**Minimum direct gap, effective electron mass and effective hole mass in crystals that contain scandium, computed values**

Using the unnamed code with r2SCAN, minimum direct gap, effective electron mass and effective hole mass were calculated for 10 crystals that contain scandium. The table gives the results. All calculations start from structures relaxed with PBE. The mean atomic mass is not a calculated result. It follows directly from the formula.

```
crystal    structure  minimum direct gap (eV)  electron mass (mₑ)  hole mass (mₑ)  mean atomic mass (u)
KScF4          I-4m2                    6.768                 2.6             4.1                 26.67
Sc2Al3BN6         Cm                    3.307                 0.8             2.7                 22.14
ScInCdO4         R3m                    1.642                 0.3             2.3                 48.03
La2ScAlO6     P4/mmm                    3.420                 0.6             0.8                 44.58
YScAl2O6      P4/mmm                    2.888                 0.8             0.7                 28.38
ScAgSO         I-4m2                    1.312                 0.4             0.6                 50.22
Sc3Ga2N5        C2/m                    1.947                 0.5             0.5                 34.43
Sc7InN8         C2/m                    1.476                 0.4             0.5                 33.85
Sc3In2N5        C2/m                    2.066                 0.6             0.5                 43.45
Sc7AlN8         C2/m                    1.522                 0.3             0.4                 28.36
```

Of all entries, KScF4 has the largest minimum direct gap (6.768 eV) and ScAgSO the smallest (1.312 eV). Broadly, where the minimum direct gap is larger, the effective electron mass is larger too. Not every pair fits. ScInCdO4 has 1.642 eV for the minimum direct gap and ScAgSO has 1.312 eV, but the effective electron mass of ScInCdO4 (0.3 mₑ) is smaller than that of ScAgSO (0.4 mₑ).